Exercise: densities of states near the Fermi level for a set of crystals of space group P-3m1

Consider the following 18 crystals of space group P-3m1. Their densities of states near the Fermi level were calculated using FLEUR at the LDA level, and the results are given in the table. All geometries were taken from earlier relaxations with PBE. We should add that the mean atomic mass comes from the formula of each crystal rather than from the calculations.

```
crystal,DOS within 0.2 eV of the Fermi level (states/eV per atom),mean atomic mass (u)
Zr2TaN3,0.374,67.57
Zr2NbN3,0.366,52.90
Zr2MoN3,0.520,53.40
Ti2AlN3,0.264,27.46
Mn3ZnTe4,0.748,92.57
HfTa2N3,0.372,97.07
Mn3HgTe4,0.695,109.48
HfTiIn2Si2,0.814,85.36
Al3Pd2,0.239,58.76
HfTaIn2Si2,0.505,107.54
Co2NiSi6,0.235,38.34
Mn3CdTe4,0.789,98.45
TaNb2C3,0.344,67.13
Zr2RuN3,0.347,54.26
HfNb2N3,0.426,67.72
NiPt2Si6,0.308,68.60
HfTi2N3,0.363,52.71
Nb4BPTe2,0.576,83.58
```

The density of states near the Fermi level and the mean atomic mass broadly rise together: the crystals with a higher density of states near the Fermi level are, for the most part, those with a higher mean atomic mass. Compare Zr2MoN3 with NiPt2Si6. The density of states near the Fermi level of Zr2MoN3 is higher (0.520 states/eV per atom against 0.308 states/eV per atom), while its mean atomic mass is lower (53.40 u against 68.60 u). In Mn3ZnTe4 0.748 states/eV per atom, Mn3CdTe4 0.789 states/eV per atom, Mn3HgTe4 0.695 states/eV per atom the density of states near the Fermi level does not move in one direction all the way down the group.

Calculations of this kind do not show whether all of these crystals can be made, and some of them exist only on paper.